Results for crystals of two elements: birefringence, refractive index, static permittivity and basal-plane lattice thermal conductivity at 300 K

For this sheet I ran r2SCAN calculations in the unnamed code on 13 crystals of two elements. The table gives the resulting birefringence, refractive index, static permittivity and basal-plane lattice thermal conductivity at 300 K.

<table>
<tr><th>crystal</th><th>structure</th><th>birefringence, extraordinary less ordinary index</th><th>long-wavelength refractive index</th><th>static relative permittivity</th><th>basal-plane lattice thermal conductivity at 300 K (W/(m K))</th></tr>
<tr><td>AlP</td><td>wurtzite</td><td>0.0550</td><td>2.72</td><td>10</td><td>99</td></tr>
<tr><td>AlN</td><td>wurtzite</td><td>0.0462</td><td>2.05</td><td>8</td><td>345</td></tr>
<tr><td>GaN</td><td>wurtzite</td><td>0.0343</td><td>2.33</td><td>10</td><td>234</td></tr>
<tr><td>AlN</td><td>NiAs type</td><td>0.0339</td><td>2.21</td><td>18</td><td>39</td></tr>
<tr><td>ZnS</td><td>wurtzite</td><td>0.0237</td><td>2.32</td><td>8</td><td>38</td></tr>
<tr><td>Si3N4</td><td>P6_3/m</td><td>0.0199</td><td>2.00</td><td>8</td><td>135</td></tr>
<tr><td>BeO</td><td>wurtzite</td><td>0.0160</td><td>1.72</td><td>7</td><td>377</td></tr>
<tr><td>SiO2</td><td>P3_221</td><td>0.0091</td><td>1.54</td><td>4</td><td>6</td></tr>
<tr><td>MgTe</td><td>P4_2/mnm</td><td>−0.0018</td><td>2.18</td><td>7</td><td>5</td></tr>
<tr><td>MgSe</td><td>P4_2/mnm</td><td>−0.0027</td><td>2.02</td><td>6</td><td>9</td></tr>
<tr><td>Al2O3</td><td>R-3c</td><td>−0.0089</td><td>1.75</td><td>10</td><td>35</td></tr>
<tr><td>La2O3</td><td>P-3m1</td><td>−0.0280</td><td>2.11</td><td>26</td><td>4</td></tr>
<tr><td>Ga2O3</td><td>R-3c</td><td>−0.0293</td><td>2.00</td><td>14</td><td>14</td></tr>
</table>

The basal-plane lattice thermal conductivity at 300 K ranges from 4 W/(m K) for La2O3 up to 377 W/(m K) for BeO. Crystals with a higher birefringence mostly have a higher basal-plane lattice thermal conductivity at 300 K as well. I note an exception in AlP and BeO: AlP has the higher birefringence (0.0550, against 0.0160 for BeO), while its basal-plane lattice thermal conductivity at 300 K of 99 W/(m K) is lower than the 377 W/(m K) of BeO. Comparing SiO2 with Al2O3 gives another exception: although SiO2 has the higher birefringence, 0.0091 against -0.0089, its basal-plane lattice thermal conductivity at 300 K (6 W/(m K)) is lower than that of Al2O3 (35 W/(m K)).